Comparing crystals of three elements by net spin moment per atom and formation energy

Using PBE+U in VASP 6.6.1, we calculated the net spin moment per atom and formation energy of 13 crystals of three elements, and the results are collected in the table below. The mean atomic mass is given by the formula of each crystal, not by the calculations.

| crystal | structure | net moment per atom (μB) | mean atomic mass (u) | formation energy (eV/atom) |
|---|---|---|---|---|
| Eu4MgTl | Fmmm | 5.0 | 139.4 | -0.032 |
| CsNiF3 | P6_3/mmc | 0.4 | 49.7 | -2.638 |
| Ba3Co2O5 | Immm | 0.0 | 61.0 | -2.242 |
| GdZrBi4 | Pnnm | 1.2 | 180.7 | -0.415 |
| CaMn4O9 | P4/n | 0.9 | 28.8 | -1.752 |
| Nb2Co2O7 | C2/c | 0.0 | 37.8 | -2.375 |
| GaNiF5 | Cmcm | 0.0 | 31.9 | -2.606 |
| Li2Mn9O19 | C2/m | 0.9 | 27.1 | -1.750 |
| GdNiO3 | Pnma | 1.6 | 52.8 | -2.450 |
| Co3P2O9 | I4cm | 0.2 | 27.3 | -1.956 |
| NiPb2F6 | Cmce | 0.2 | 65.2 | -2.514 |
| Ta2Fe2O7 | I4_1/amd | 0.0 | 53.2 | -2.588 |
| GdPd2Ge | Pnma | 1.8 | 110.7 | -0.869 |

- Of all the crystals here, Eu4MgTl has the highest formation energy, at -0.032 eV/atom, and CsNiF3 the lowest formation energy, at -2.638 eV/atom.
- As a loose trend, the formation energy is higher in those crystals whose net spin moment per atom is larger.
- One pair that breaks the pattern is CsNiF3 and Ba3Co2O5. Although CsNiF3 has a larger net spin moment per atom (0.4 μB, compared with 0.0 μB for Ba3Co2O5), its formation energy is lower (-2.638 eV/atom, compared with -2.242 eV/atom).
- The same thing happens with GdNiO3 and Co3P2O9, whose net spin moments per atom are 1.6 μB and 0.2 μB respectively. Despite the larger net spin moment per atom, GdNiO3 ends up with a formation energy of -2.450 eV/atom, which is lower than the -1.956 eV/atom of Co3P2O9.
- Among the 4 crystals that contain nickel, the mean formation energy comes to -2.552 eV/atom, whereas the other crystals average -1.553 eV/atom.